The following table reports calculated ionisation energy, mean nearest-neighbour distance and surface energy for 16 films with (11-20) faces that contain antimony. The calculations were made with PBE, and VASP 6.6.1 was used throughout.

```json
[
  {"crystal": "Al2Ga2SbAs3(11-20)", "crystal structure": "R3m", "film": "10.4 Å", "ionisation energy (eV)": 4.906, "mean nearest-neighbour distance (Å)": 2.50, "surface energy (J/m²)": 0.55},
  {"crystal": "AgSbTeSe(11-20)", "crystal structure": "P3m1", "film": "4.2 Å", "ionisation energy (eV)": 5.076, "mean nearest-neighbour distance (Å)": 2.64, "surface energy (J/m²)": 0.06},
  {"crystal": "TlSbTe2(11-20)", "crystal structure": "R-3m", "film": "4.5 Å", "ionisation energy (eV)": 4.677, "mean nearest-neighbour distance (Å)": 2.95, "surface energy (J/m²)": 0.14},
  {"crystal": "Ga3Sb2As(11-20)", "crystal structure": "P3m1", "film": "4.3 Å", "ionisation energy (eV)": 4.951, "mean nearest-neighbour distance (Å)": 2.54, "surface energy (J/m²)": 0.35},
  {"crystal": "Al4InSb5(11-20)", "crystal structure": "R3m", "film": "6.7 Å", "ionisation energy (eV)": 4.841, "mean nearest-neighbour distance (Å)": 2.71, "surface energy (J/m²)": 0.50},
  {"crystal": "AlGaSbAs(11-20)", "crystal structure": "P3m1", "film": "4.2 Å", "ionisation energy (eV)": 5.359, "mean nearest-neighbour distance (Å)": 2.49, "surface energy (J/m²)": 0.38},
  {"crystal": "In3SbAsN(11-20)", "crystal structure": "P3m1", "film": "4.2 Å", "ionisation energy (eV)": 5.117, "mean nearest-neighbour distance (Å)": 2.41, "surface energy (J/m²)": 0.14},
  {"crystal": "In5Sb2As2P(11-20)", "crystal structure": "R3m", "film": "6.7 Å", "ionisation energy (eV)": 4.848, "mean nearest-neighbour distance (Å)": 2.70, "surface energy (J/m²)": 0.41},
  {"crystal": "Sn2SbCl(11-20)", "crystal structure": "R-3m", "film": "9.0 Å", "ionisation energy (eV)": 4.114, "mean nearest-neighbour distance (Å)": 2.87, "surface energy (J/m²)": 0.27},
  {"crystal": "Ga2InSb2P(11-20)", "crystal structure": "P3m1", "film": "4.3 Å", "ionisation energy (eV)": 5.111, "mean nearest-neighbour distance (Å)": 2.52, "surface energy (J/m²)": 0.26},
  {"crystal": "In3SbP2(11-20)", "crystal structure": "P3m1", "film": "6.6 Å", "ionisation energy (eV)": 5.006, "mean nearest-neighbour distance (Å)": 2.62, "surface energy (J/m²)": 0.45},
  {"crystal": "KSbO3(11-20)", "crystal structure": "R-3", "film": "11.0 Å", "ionisation energy (eV)": 6.276, "mean nearest-neighbour distance (Å)": 2.12, "surface energy (J/m²)": 0.56},
  {"crystal": "AlB2SbP2(11-20)", "crystal structure": "P3m1", "film": "3.6 Å", "ionisation energy (eV)": 5.312, "mean nearest-neighbour distance (Å)": 2.00, "surface energy (J/m²)": 0.56},
  {"crystal": "CdSnSbP(11-20)", "crystal structure": "R3m", "film": "8.7 Å", "ionisation energy (eV)": 4.870, "mean nearest-neighbour distance (Å)": 2.59, "surface energy (J/m²)": 0.43},
  {"crystal": "In3SbAsP(11-20)", "crystal structure": "P3m1", "film": "8.9 Å", "ionisation energy (eV)": 4.851, "mean nearest-neighbour distance (Å)": 2.65, "surface energy (J/m²)": 0.37},
  {"crystal": "Ga3B2SbAs4(11-20)", "crystal structure": "R3m", "film": "7.7 Å", "ionisation energy (eV)": 4.906, "mean nearest-neighbour distance (Å)": 2.28, "surface energy (J/m²)": 0.22}
]
```

Of the crystals in the table, KSbO3(11-20) has the highest ionisation energy, at 6.276 eV, and Sn2SbCl(11-20) the lowest, at 4.114 eV. The ionisation energy generally decreases as the mean nearest-neighbour distance increases. Where the mean nearest-neighbour distance is larger, the ionisation energy is for the most part lower. The tendency does not hold for Ga2InSb2P(11-20) and Ga3B2SbAs4(11-20). With a mean nearest-neighbour distance of 2.52 Å, Ga2InSb2P(11-20) lies above Ga3B2SbAs4(11-20) at 2.28 Å, yet the ionisation energy of Ga2InSb2P(11-20) is higher, with 5.111 eV against 4.906 eV. AgSbTeSe(11-20) and Al2Ga2SbAs3(11-20) also run counter to the general trend: with 2.64 Å against 2.50 Å, AgSbTeSe(11-20) has the larger mean nearest-neighbour distance, while its ionisation energy (5.076 eV) is higher than that of Al2Ga2SbAs3(11-20) (4.906 eV).